# Results for crystals of four elements: Debye temperature, elastic constant C44 and longitudinal speed of sound

For each of 15 crystals of four elements, the table gives the Debye temperature, elastic constant C44 and longitudinal speed of sound as calculated with HISS in the unnamed code.

| crystal | elastic Debye temperature (K) | C44 (GPa) | longitudinal speed of sound (km/s) |
|---|---|---|---|
| NaZn2AlTe4 (I-42m) | 190.21 | 19 | 3.62 |
| Mg2GaAgTe4 (I-42m) | 192.26 | 21 | 3.65 |
| Zn2AlAgTe4 (I-42m) | 219.93 | 31 | 3.84 |
| Sr2NiCuSb2 (P-6m2) | 250.27 | 30 | 4.04 |
| Mg2AlAgSe4 (I-42m) | 245.35 | 27 | 4.42 |
| Sr2NiCuAs2 (P-6m2) | 305.21 | 37 | 4.58 |
| Sr2NiCuP2 (P-6m2) | 361.24 | 43 | 5.26 |
| HfMnIrGe (F-43m) | 405.37 | 139 | 5.29 |
| HfTa2SiC4 (P3m1) | 397.66 | 63 | 5.65 |
| ZrMnIrGe (F-43m) | 432.18 | 127 | 5.71 |
| ZrTa2SiC4 (P3m1) | 413.23 | 56 | 5.99 |
| TiMnIrGe (F-43m) | 506.56 | 165 | 6.25 |
| Ca6SiGeO2 (P4/mmm) | 524.39 | 58 | 6.93 |
| SiGeSn2O8 (I-4m2) | 594.30 | 75 | 7.83 |
| Zn2SiSnO6 (R3) | 677.71 | 112 | 8.02 |

The Debye temperature and the longitudinal speed of sound tend to move together in this set: crystals with a higher Debye temperature usually have a higher longitudinal speed of sound. The tendency does not hold for Sr2NiCuSb2 and Mg2AlAgSe4. With 250.27 K against 245.35 K, Sr2NiCuSb2 has the higher Debye temperature, but its longitudinal speed of sound, 4.04 km/s, is lower than that of Mg2AlAgSe4, 4.42 km/s.